# Log entry: density of states near the Fermi level, lattice parameter a and density of crystals of space group Cmmm that contain carbon

Table of density of states near the Fermi level, lattice parameter a and density for 13 crystals of space group Cmmm that contain carbon. The calculations were done in GPAW 26.7.0 with PBEsol.

| crystal | DOS within 0.2 eV of the Fermi level (states/eV per atom) | a (Å) | density (g/cm³) |
|---|---|---|---|
| Cr4CN3 | 0.744 | 5.735 | 6.5 |
| V4C3 | 0.593 | 5.733 | 5.8 |
| Mo4C3 | 0.429 | 6.018 | 9.1 |
| Ti4C3 | 0.429 | 6.066 | 4.8 |
| Nb4CN3 | 0.416 | 6.222 | 8.3 |
| W4C3 | 0.383 | 6.038 | 16.5 |
| Zr3VC4 | 0.354 | 6.423 | 6.6 |
| Ta3NbC4 | 0.324 | 6.284 | 12.9 |
| Zr4CN3 | 0.270 | 6.477 | 7.3 |
| Hf4CN3 | 0.252 | 6.415 | 13.7 |
| Zr3NbC4 | 0.244 | 6.516 | 7.1 |
| Zr3TaC4 | 0.222 | 6.514 | 8.6 |
| Hf3TiC4 | 0.144 | 6.429 | 11.1 |

- The lattice parameter a of Zr3NbC4 is largest in the table at 6.516 Å, while that of V4C3 is smallest at 5.733 Å.
- In most cases the crystal with the higher density of states near the Fermi level has the smaller lattice parameter a.
- Compare Zr3NbC4 with Hf3TiC4: density of states near the Fermi level is 0.244 states/eV per atom and 0.144 states/eV per atom, lattice parameter a is 6.516 Å and 6.429 Å. So Zr3NbC4 has the higher density of states near the Fermi level but the larger lattice parameter a.
- On average, the lattice parameter a is 6.482 Å for the 4 crystals that contain zirconium and 6.104 Å for the others.